Values of substitution energy and density of states near the Fermi level for 13 point defects in crystals that contain tungsten. They were calculated in the unnamed code with r2SCAN.

```
crystal	crystal structure	defect	substitution energy (eV)	DOS within 0.4 eV of the Fermi level (states/eV per atom)
AlGaW2B2	Amm2	Pb-doped, cell of 30 atoms	4.030	0.22
NbWMo	P3m1	Pb-doped, cell of 27 atoms	2.731	0.54
W4Si7Ge	Amm2	Ni-doped, cell of 36 atoms	1.308	0.28
Nb4WMo3	P4/mmm	Cr-doped, cell of 32 atoms	0.806	0.71
WB2	P6_3/mmc	Mn-doped, cell of 48 atoms	0.744	0.27
CrAl10W	P312	Zn-doped, cell of 36 atoms	0.645	0.24
W2Mo3Si3	Ibam	Al-doped, cell of 32 atoms	0.476	0.54
TaWS4	–	Nb-doped, sheet, cell of 36 atoms	-0.033	0.36
Ni4W	I4/m	Pt-doped, cell of 30 atoms	-0.284	0.96
WSiGe	I4mm	Ga-doped, cell of 27 atoms	-0.292	0.20
W2Si3Ge	Cmmm	V-doped, cell of 24 atoms	-0.418	0.18
TiAl6W	P4/mmm	V-doped, cell of 32 atoms	-0.728	0.25
W3Mo2N5	Cm	Cr-doped, cell of 30 atoms	-1.494	0.48
```

The density of states near the Fermi level of Pt-doped Ni4W is 0.96 states/eV per atom, the highest here. The density of states near the Fermi level of V-doped W2Si3Ge is 0.18 states/eV per atom, the lowest here. Substitution energy says little about density of states near the Fermi level in this set. No clear pattern shows. Crystals that contain molybdenum number 4. On average their density of states near the Fermi level is 0.57 states/eV per atom. For the remaining crystals it is 0.33 states/eV per atom.